Calculated volume per atom, effective electron mass, density and effective hole mass of crystals that contain oxygen

This table gives volume per atom, effective electron mass, density and effective hole mass for 11 crystals that contain oxygen. None of these values are measured. They come from rVV10 calculations carried out in VASP 6.6.1.

```
crystal           volume per atom (Å³)  electron mass (mₑ)  density (g/cm³)  hole mass (mₑ)
PbZrO3 (P4mm)                     15.0                 0.3              7.7           0.599
CaMoGeO6 (P312)                   12.7                 0.7              4.4           2.321
SrSnO2 (Cmc2_1)                   17.6                 0.3              5.6           0.453
GeSnO2 (Cmc2_1)                   17.0                 0.4              5.5           1.130
CdSn3O4 (P4mm)                    18.6                 1.0              5.9           0.924
Ga2Ge2O5 (P-3m1)                  12.2                 0.2              5.5           0.994
Pt4SeS3O4 (P3m1)                  15.1                 0.6              9.3           0.574
CdSnO2 (P4/nmm)                   17.1                 0.6              6.4           0.863
MgSn3O4 (Amm2)                    18.4                 0.3              5.0           0.977
Si2SnO6 (C2)                      14.0                 0.5              3.6           2.900
CdSnO2 (P4mm)                     18.0                 0.4              6.1           0.819
```

The density is highest for Pt4SeS3O4 (9.3 g/cm³) and lowest for Si2SnO6 (3.6 g/cm³). The effective hole mass and the density tend to move in opposite directions here: a larger effective hole mass usually comes with a lower density. CdSnO2 (P4/nmm) and SrSnO2 go against this trend. CdSnO2 (P4/nmm) has the larger effective hole mass of the two (0.863 mₑ against 0.453 mₑ), yet its density (6.4 g/cm³) is higher than that of SrSnO2 (5.6 g/cm³).